## Density, volume per atom and formation energy for a set of crystals that contain sulfur

Each of the 15 crystals that contain sulfur below was calculated with rVV10 in the unnamed plane-wave code, and the table gives the resulting density, volume per atom and formation energy.

| crystal | structure | density (g/cm³) | volume per atom (Å³) | formation energy (eV/atom) |
|---|---|---|---|---|
| HfTi2GeS8 | Pmm2 | 3.8 | 21.9 | -1.1095 |
| CrGaS2Br2 | Pmm2 | 4.1 | 23.2 | -0.8590 |
| ScGeSnSbSeS4 | P3m1 | 4.4 | 23.8 | -0.7985 |
| VMo3Te2S6 | Pm | 5.3 | 20.7 | -0.7082 |
| ZrPt3Se4S4 | P2/m | 7.2 | 21.7 | -0.5967 |
| TiSn2Te2S4 | C2/m | 4.7 | 26.5 | -0.5396 |
| SnS2 | CdI2 type | 4.3 | 23.6 | -0.4971 |
| SiGe3S8 | I-42m | 3.1 | 22.4 | -0.4835 |
| InGe2BiS5 | P3m1 | 4.9 | 23.5 | -0.4707 |
| Nb2W2Te4Se3S | P3m1 | 7.6 | 24.4 | -0.4055 |
| SiSCl2 | C2/m | 2.4 | 22.9 | -0.3499 |
| Ge6Sn2TeSe6S | Cm | 5.1 | 26.4 | -0.2897 |
| MoSnSe3S | P3m1 | 5.8 | 23.1 | -0.2755 |
| SiSI2 | C2/m | 4.0 | 32.3 | -0.2433 |
| H8C13S | P2/c | 1.5 | 10.2 | -0.0619 |

In this table the formation energy and the volume per atom show no clear relation. The highest formation energy in the set belongs to H8C13S at -0.0619 eV/atom, the lowest to HfTi2GeS8 at -1.1095 eV/atom.